# Crystals of two elements: elastic constant C44, c-axis phonon-limited resistivity at 300 K and electron mean free path at 300 K

Calculated values of the elastic constant C44, c-axis phonon-limited resistivity at 300 K and electron mean free path at 300 K follow for 9 crystals of two elements. The method is PBEsol, and the program is the unnamed code.

\begin{tabular}{lrrrr}
\hline
crystal & structure & C44 (GPa) & c-axis phonon-limited resistivity at 300 K (μΩ cm) & electron mean free path at 300 K (nm) \\
\hline
In3Ir2 & P-3m1 & 49.0 & 29.1 & 7.0 \\
NbRe2 & CdI2 type & 140.4 & 16.2 & 4.1 \\
Cu5Ag & P4/mmm & 82.6 & 2.2 & 35.2 \\
Ta3In & P4/mmm & 103.5 & 43.0 & 6.6 \\
ScS & NiAs type & 94.0 & 21.4 & 5.6 \\
TaB2 & I4\_1/amd & 223.9 & 8.8 & 7.6 \\
TiS & P4/nmm & 38.3 & 220.6 & 2.3 \\
Ti3W5 & R32 & 66.3 & 140.1 & 1.5 \\
PtRu2 & CdI2 type & 143.0 & 15.4 & 5.8 \\
\hline
\end{tabular}

The highest elastic constant C44 belongs to TaB2 (223.9 GPa), the lowest elastic constant C44 to TiS (38.3 GPa). Crystals with a higher elastic constant C44 mostly have a lower c-axis phonon-limited resistivity at 300 K. NbRe2 and Cu5Ag run against this tendency. NbRe2 has the higher elastic constant C44, 140.4 GPa against 82.6 GPa, but its c-axis phonon-limited resistivity at 300 K, 16.2 μΩ cm, is higher than the 2.2 μΩ cm of Cu5Ag.